### Calculated effective hole mass and density of crystals that contain zinc

The table lists the effective hole mass and density of 15 crystals that contain zinc, calculated with rSCAN in GPAW 26.7.0.

| crystal | hole mass (mₑ) | density (g/cm³) |
|---|---|---|
| MgZnO2 (P3m1) | 1.0 | 4.29 |
| MgZn2S3 (P3m1) | 0.5 | 3.40 |
| MgZnSe2 (P3m1) | 0.4 | 4.21 |
| ZnS (zinc blende) | 0.4 | 4.16 |
| MgZn2Se3 (P3m1) | 0.4 | 4.56 |
| ZnHgS2 (P3m1) | 0.3 | 6.06 |
| Na2Zn3Te4 (P-43m) | 0.3 | 4.62 |
| MgZn2Te3 (P3m1) | 0.3 | 4.94 |
| ZnCdTe2 (P3m1) | 0.3 | 5.68 |
| ZnAl2SiAs4 (I-42m) | 0.3 | 4.18 |
| ZnGa2Te4 (I-4) | 0.3 | 5.54 |
| ZnTe (zinc blende) | 0.2 | 5.65 |
| ZnAlGaSiAs4 (I-4) | 0.2 | 4.58 |
| ZnGa2SiAs4 (I-42m) | 0.2 | 4.98 |
| HgZnTe2 (P3m1) | 0.1 | 6.78 |

The density ranges from 3.40 g/cm³ for MgZn2S3 to 6.78 g/cm³ for HgZnTe2. As a tendency, the effective hole mass is smaller in those crystals whose density is higher. ZnHgS2 and ZnAlGaSiAs4 depart from this pattern. The density is higher for ZnHgS2 (6.06 g/cm³) than for ZnAlGaSiAs4 (4.58 g/cm³), yet the effective hole mass of ZnHgS2, at 0.3 mₑ, is larger than the 0.2 mₑ found for ZnAlGaSiAs4. The tendency also fails for MgZnO2 and ZnS. Of the two, MgZnO2 has the higher density, at 4.29 g/cm³ against 4.16 g/cm³, while its effective hole mass (1.0 mₑ) is larger than that of ZnS (0.4 mₑ). The series MgZn2S3 3.40 g/cm³, MgZn2Se3 4.56 g/cm³, MgZn2Te3 4.94 g/cm³ replaces one element by the next one down its group, and each replacement raises the density. The mean density is 5.54 g/cm³ for the 6 crystals that contain tellurium and 4.49 g/cm³ for the others.